For 9 crystals of space group Cm I calculated the band gaps with PW91, using ABINIT 10.8.3. The results are in the table below. The crystal structures were relaxed with PBEsol before these calculations. The mean atomic mass column comes from the chemical formula alone.

```
crystal	band gap (eV)	mean atomic mass (u)
GaAl3N4	3.52	25.8
AlInP2	1.60	50.9
GaAlP2	1.53	39.7
MgZn2CdSe4	1.27	72.9
MgZn2CdTe4	1.22	97.2
Na3AgH4O4	1.18	20.4
AlIn3As2P2	0.61	72.9
Na3AuH4O4	0.23	27.8
AlSbP2	0.00	52.7
```

Of all entries, GaAl3N4 has the largest band gap, at 3.52 eV, and AlSbP2 has the smallest, at 0.00 eV. Mean atomic mass does not follow band gap in any obvious way in these data.